### Table of maximum zone-centre phonon frequency without LO shift, net spin moment per atom and density for crystals that contain manganese

Calculations with PBEsol in GPAW 26.7.0 gave the maximum zone-centre phonon frequency without LO shift, net spin moment per atom and density shown here for 8 crystals that contain manganese.

```
crystal	structure	max. phonon at Γ, no LO shift (cm⁻¹)	net moment per atom (μB)	density (g/cm³)
MnGa2Si	Heusler	183.4	0.83	5.99
BaMnF6	Fm-3m	612.2	0.38	3.03
MgMn	CsCl type	286.5	1.63	4.10
MnCdS2	P-3m1	260.2	1.24	5.25
Mn2Al3Co	P4/mmm	377.0	0.75	5.61
MnCo	CsCl type	277.4	1.99	8.46
CsRbMnH6	F-43m	1694.8	0.33	2.89
TaMn2Al	Heusler	347.8	0.50	10.08
```

The table shows a tendency for the net spin moment per atom to be smaller in crystals whose maximum zone-centre phonon frequency without LO shift is higher. Against the trend, MgMn, although its maximum zone-centre phonon frequency without LO shift (286.5 cm⁻¹) is higher than that of MnGa2Si (183.4 cm⁻¹), has a net spin moment per atom of 1.63 μB, which is larger than the 0.83 μB of MnGa2Si. CsRbMnH6 has the smallest net spin moment per atom in the table, at 0.33 μB. The largest net spin moment per atom, 1.99 μB, is found for MnCo.